# Films with (110) faces: ionisation energy, minimum direct gap and surface energy

Using VASP with r2SCAN, the ionisation energy, minimum direct gap and surface energy were calculated for 8 films with (110) faces. The table below shows what came out.

```
crystal        crystal structure    film  ionisation energy (eV)  minimum direct gap (eV)  surface energy (J/m²)
AlN(110)             zinc blende   6.2 Å                     5.9                    3.248                  2.521
HfNiGe(110)         half-Heusler  12.3 Å                     4.2                    0.408                  2.399
InAs(110)            zinc blende   8.6 Å                     5.1                    1.164                  0.563
InSb(110)            zinc blende   6.9 Å                     4.8                    1.056                  0.472
MgTe(110)            zinc blende   6.9 Å                     5.9                    2.761                  0.406
TlPbI3(110)                 Cmcm   4.4 Å                     6.3                    1.910                  0.234
Sn4PbSe5(110)             I4/mmm   9.0 Å                     4.2                    0.522                  0.207
CuI(110)             zinc blende   6.3 Å                     5.0                    1.763                  0.103
```

The crystal with the largest minimum direct gap is AlN(110) (3.248 eV), and the one with the smallest minimum direct gap is HfNiGe(110) (0.408 eV). Comparing any two crystals in the table, the one with the higher ionisation energy will usually have the larger minimum direct gap too. This is a general pattern rather than a rule without exceptions. TlPbI3(110) does not follow this pattern. Its ionisation energy of 6.3 eV is higher than the 5.9 eV of AlN(110), yet its minimum direct gap, 1.910 eV, is smaller than that of AlN(110) (3.248 eV).